The net spin moment per atom, mean nearest-neighbour distance and formation energy below are computed values. We got them with PBEsol in the unnamed code, for 14 crystals of three elements.

```
crystal,structure,net moment per atom (μB),mean nearest-neighbour distance (Å),formation energy (eV/atom)
Fe2Co3Pt3,Fmmm,1.477,2.60,-0.108
MnGaNi2,Heusler,0.994,2.47,-0.278
Ca2Mn2O5,Pbam,0.889,2.00,-2.315
CrAgS2,R3m,0.750,2.37,-0.482
CrInO3,Pnma,0.600,2.01,-1.761
K4IrO4,I4/m,0.333,2.21,-1.248
FeHgSb2,P-3m1,0.329,2.67,0.086
CuSnO3,R32,0.200,2.03,-1.124
VMn2Si,Heusler,0.185,2.42,-0.592
TiIn3O6,R3,0.045,2.05,-1.923
ScCrO3,R3c,0.000,1.97,-2.784
ZnNiO2,P-4m2,0.000,1.93,-0.895
Mg3CoO4,Pm,0.000,1.96,-2.114
Cr3AgN,P-4m2,0.000,2.09,-0.060
```

Which crystal has the highest formation energy? That's FeHgSb2, at 0.086 eV/atom. The lowest belongs to ScCrO3, at -2.784 eV/atom. Put the mean nearest-neighbour distance next to the formation energy. Mostly, when one goes up, so does the other. The trend isn't perfect. Compare TiIn3O6 with ZnNiO2. Mean nearest-neighbour distance: 2.05 Å and 1.93 Å. Formation energy: -1.923 eV/atom and -0.895 eV/atom. So TiIn3O6 has the larger mean nearest-neighbour distance, but its formation energy is lower. Average the formation energy over the 8 crystals that contain oxygen. You get -1.770 eV/atom. Over the rest, -0.239 eV/atom.